This table covers 10 crystals that contain platinum. It shows formation energy, Drude plasma energy and product of resistivity and mean free path. These were computed with r2SCAN, using the unnamed plane-wave code.

| crystal | structure | formation energy (eV/atom) | Drude plasma energy (eV) | resistivity × mean free path (×10⁻¹⁶ Ω m²) |
|---|---|---|---|---|
| Al3PtRu2 | Cmmm | -0.953 | 5.24 | 15.420 |
| MgTiPt2 | P4/mmm | -0.976 | 4.87 | 13.892 |
| MgPt2W | P4/mmm | -0.518 | 6.00 | 9.898 |
| PtRhSi | half-Heusler | -0.866 | 7.17 | 9.438 |
| Cu3Pt | Cu3Au type | -0.160 | 6.80 | 8.806 |
| AuPt | R-3m | 0.025 | 7.08 | 8.220 |
| CuPtIrRu | P4mm | -0.043 | 5.93 | 8.014 |
| GaAgPtRu | F-43m | 0.007 | 5.20 | 7.784 |
| NiCu2Pt | I4/mmm | -0.063 | 6.01 | 7.425 |
| Pd3Pt | P-6m2 | 0.025 | 6.37 | 4.887 |

The mean formation energy is -0.089 eV/atom for the 3 crystals that contain copper, and -0.465 eV/atom for the others. Crystals with a larger product of resistivity and mean free path mostly have a lower formation energy. Compare AuPt with NiCu2Pt. AuPt has the larger product of resistivity and mean free path: 8.220 ×10⁻¹⁶ Ω m² against 7.425 ×10⁻¹⁶ Ω m². Its formation energy is higher, though: 0.025 eV/atom against -0.063 eV/atom.